Maximum atomic spin moment and maximum gap near the Fermi level of point defects in crystals that contain oxygen

For 8 point defects in crystals that contain oxygen, maximum atomic spin moment and maximum gap near the Fermi level were calculated with r2SCAN+rVV10 in the unnamed code, and the table gives the results. Before these calculations, all structures had been relaxed with PBE.

| crystal | crystal structure | defect | max. spin moment of an atom (μB) | max. gap near the Fermi level (eV) |
|---|---|---|---|---|
| SrFe2P4O14 | P-1 | Mn-doped, cell of 42 atoms | 3.967 | 1.4 |
| HfGeO4 | I4_1/a | Nb-doped, cell of 24 atoms | 0.414 | 3.3 |
| LuYAl2O6 | Imm2 | Al vacancy, cell of 39 atoms | 0.487 | 4.8 |
| Li2MgMn3O8 | R-3m | F interstitial, cell of 29 atoms | 2.540 | 1.8 |
| Ba4Ti2PtO10 | Cmce | Ti vacancy, cell of 33 atoms | 0.799 | 1.9 |
| SiGeO4 | P2_1/c | Cr-doped, cell of 48 atoms | 1.724 | 1.5 |
| Na2FeO4 | Cmcm | 8.33% Mg | 1.485 | 1.1 |
| MgZn3Cd2O6 | C2 | Zn vacancy (site 1 of 2), cell of 35 atoms | 0.289 | 1.0 |

Maximum gap near the Fermi level and maximum atomic spin moment show no clear relation in this table. Of all entries, the Al vacancy in LuYAl2O6 has the largest maximum gap near the Fermi level (4.8 eV) and the Zn vacancy in MgZn3Cd2O6 the smallest (1.0 eV).